The table lists mean nearest-neighbour distance, formation energy and density for 10 crystals that contain ruthenium, calculated with MACE-MPA-0 in MACE.

```
crystal             mean nearest-neighbour distance (Å)  formation energy (eV/atom)  density (g/cm³)
SrRuO3 (P4/mbm)                                    2.12                     −1.9131             6.26
CaCu3Ru4O12 (Im-3)                                 1.99                     −1.2127             6.52
ScZr2Ru3P3 (Amm2)                                  2.55                     −1.1382             7.52
TiAlRu2 (P4/mmm)                                   2.64                     −0.7522             8.15
Co3Pd2RuSi3 (Amm2)                                 2.33                     −0.4709             8.59
Ru2W2Si7Ge (Pm)                                    2.55                     −0.2714             8.65
Al3Ru (P-6m2)                                      2.58                     −0.2341             5.04
Ru4SiGe (P-6m2)                                    2.50                     −0.0903            10.19
GaRu3 (I4/mmm)                                     2.70                      0.0054            11.07
RuMo2 (CdI2 type)                                  2.66                      0.1659            10.72
```

RuMo2 has the highest formation energy, at 0.1659 eV/atom. SrRuO3 has the lowest, at −1.9131 eV/atom. Formation energy and density tend to move together here. Crystals with a higher formation energy mostly show a higher density. Al3Ru and ScZr2Ru3P3 do not follow this tendency. Al3Ru has the higher formation energy (−0.2341 eV/atom against −1.1382 eV/atom), but its density is lower (5.04 g/cm³ against 7.52 g/cm³). These calculations do not show whether all of these crystals can be made. Some of them exist only on paper.